# A computational survey of mean nearest-neighbour distance and density in crystals that contain nickel

We report the mean nearest-neighbour distance and density of 7 crystals that contain nickel, calculated at the AM05+U level with VASP 6.6.1. The mean atomic mass is not a calculated quantity but follows directly from the chemical formula.

| crystal | structure | mean nearest-neighbour distance (Å) | density (g/cm³) | mean atomic mass (u) |
|---|---|---|---|---|
| InNi3N | Pm-3m | 2.07 | 9.12 | 61 |
| NiHgF3 | cubic perovskite | 2.17 | 8.20 | 63 |
| Ni2AsBr | P-4m2 | 2.28 | 6.43 | 68 |
| Sr3NiO4 | Pm-3m | 2.49 | 5.20 | 48 |
| ScNiSb | half-Heusler | 2.59 | 7.00 | 75 |
| LuNiSb | half-Heusler | 2.65 | 10.24 | 118 |
| YNiSb | half-Heusler | 2.69 | 7.43 | 90 |

A higher mean atomic mass is, for the most part, accompanied by a larger mean nearest-neighbour distance. NiHgF3 and Sr3NiO4 run counter to this tendency. The mean atomic mass of NiHgF3 (63 u) exceeds that of Sr3NiO4 (48 u), whereas the mean nearest-neighbour distance of NiHgF3 (2.17 Å) is smaller than that of Sr3NiO4 (2.49 Å). The largest mean nearest-neighbour distance in the table belongs to YNiSb (2.69 Å), and the smallest to InNi3N (2.07 Å).